This table covers 11 point defects in crystals that contain indium. For each crystal it gives maximum atomic spin moment and gap between filled and empty levels. The values come from HSE06@PBE calculations run in GPAW. The calculations start from structures that had already been relaxed with r2SCAN.

```json
[
  {"crystal": "Al3InN4", "crystal structure": "Pm", "defect": "6.25% C", "max. spin moment of an atom (μB)": 0.176, "gap between filled and empty levels (eV)": 1.30},
  {"crystal": "Al2GaInN4", "crystal structure": "P-42m", "defect": "N interstitial, cell of 33 atoms", "max. spin moment of an atom (μB)": 0.186, "gap between filled and empty levels (eV)": 2.12},
  {"crystal": "In2Se3", "crystal structure": "P6_1", "defect": "Se-on-In antisite (4-fold site), cell of 30 atoms", "max. spin moment of an atom (μB)": 0.197, "gap between filled and empty levels (eV)": 1.05},
  {"crystal": "Ba2YInTe5", "crystal structure": "Cmc2_1", "defect": "Sb-doped, cell of 36 atoms", "max. spin moment of an atom (μB)": 0.205, "gap between filled and empty levels (eV)": 0.65},
  {"crystal": "In2CdSe4", "crystal structure": "P-42m", "defect": "Cd vacancy, cell of 27 atoms", "max. spin moment of an atom (μB)": 0.206, "gap between filled and empty levels (eV)": 1.24},
  {"crystal": "AlInO3", "crystal structure": "R32", "defect": "N-doped, cell of 40 atoms", "max. spin moment of an atom (μB)": 0.250, "gap between filled and empty levels (eV)": 2.15},
  {"crystal": "In2O3", "crystal structure": "R-3c", "defect": "16.7% N", "max. spin moment of an atom (μB)": 0.278, "gap between filled and empty levels (eV)": 1.59},
  {"crystal": "InF3", "crystal structure": "R-3c", "defect": "Pb-doped, cell of 32 atoms", "max. spin moment of an atom (μB)": 0.290, "gap between filled and empty levels (eV)": 1.11},
  {"crystal": "InBO3", "crystal structure": "R-3c", "defect": "B vacancy, cell of 39 atoms", "max. spin moment of an atom (μB)": 0.545, "gap between filled and empty levels (eV)": 1.71},
  {"crystal": "NbInO4", "crystal structure": "P2/c", "defect": "In vacancy, cell of 23 atoms", "max. spin moment of an atom (μB)": 0.681, "gap between filled and empty levels (eV)": 1.48},
  {"crystal": "Al2GaInO6", "crystal structure": "R3", "defect": "Mo-doped, cell of 40 atoms", "max. spin moment of an atom (μB)": 2.347, "gap between filled and empty levels (eV)": 1.67}
]
```

Of all crystals in the table, Mo-doped Al2GaInO6 has the largest maximum atomic spin moment, with 2.347 μB. Al3InN4 with 6.25% C has the smallest, with 0.176 μB. In this table, the maximum atomic spin moment and the gap between filled and empty levels show no clear relation. Of the crystals in the table, 5 contain oxygen. Their mean maximum atomic spin moment is 0.820 μB. For the rest the mean is 0.210 μB.